### Crystals of space group R32 that contain zinc and their calculated formation energy, density and lattice parameter a

For this numerical experiment the formation energy, density and lattice parameter a of 9 crystals of space group R32 that contain zinc were calculated with MACE-MPA-0, using MACE, and the results are collected in the following table. The mean atomic mass listed for each crystal follows from its formula alone and does not come from the calculations.

| crystal | mean atomic mass (u) | formation energy (eV/atom) | density (g/cm³) | a (Å) |
|---|---|---|---|---|
| Mg2Zn | 38 | -0.0033 | 3.159 | 5.3396 |
| ZnCdC2O6 | 30 | -1.5476 | 4.536 | 4.8487 |
| ZnSiO3 | 28 | -2.1648 | 5.119 | 4.9671 |
| ZnGeO3 | 37 | -1.6456 | 6.030 | 5.1324 |
| Zn6TeSe5 | 76 | -0.3655 | 6.247 | 6.6623 |
| ZnSnO3 | 46 | -1.6614 | 6.508 | 5.3344 |
| ZnIn5 | 107 | 0.0619 | 6.944 | 5.6837 |
| HfZnO3 | 58 | -2.7610 | 8.087 | 5.3243 |
| Hf2ZnHgO6 | 72 | -2.5565 | 9.398 | 5.4992 |

Crystals with a larger lattice parameter a tend to have a higher mean atomic mass as well, although the trend is not strict. Not all crystals follow the trend, as Mg2Zn and HfZnO3 show. The lattice parameter a is larger for Mg2Zn (5.3396 Å versus 5.3243 Å), but the mean atomic mass of Mg2Zn, 38 u, is lower than that of HfZnO3, 58 u.